# Density and volume per atom of crystals that contain zirconium

The table lists density and volume per atom for 7 crystals that contain zirconium, calculated at the PBE level with VASP. Mean atomic masses are taken from the formulas rather than computed.

```
crystal              mean atomic mass (u)  density (g/cm³)  volume per atom (Å³)
Zr2BiN2 (P-6m2)                      83.9              6.7                  20.7
Zr4Si3 (I-43d)                       64.2              5.6                  19.1
Mg3Zr2CuSi3 (P-62m)                  44.8              4.2                  17.8
Zr2PdC2 (I4/mmm)                     62.6              6.4                  16.3
Zr2B3 (C2/m)                         43.0              5.5                  13.0
Zr3AlN4 (I4/mmm)                     44.6              6.5                  11.5
ZrO5 (P-62m)                         28.5              4.6                  10.3
```

Among these crystals, Zr2BiN2 shows the largest volume per atom and ZrO5 the smallest, with 20.7 Å³ and 10.3 Å³. A larger volume per atom tends to go with a higher mean atomic mass. Counter to this, the mean atomic mass of Mg3Zr2CuSi3 (44.8 u) is lower than that of Zr2PdC2 (62.6 u), although Mg3Zr2CuSi3 has the larger volume per atom (17.8 Å³ against 16.3 Å³). With PBE, volumes usually come out slightly large and densities slightly low compared with measurement.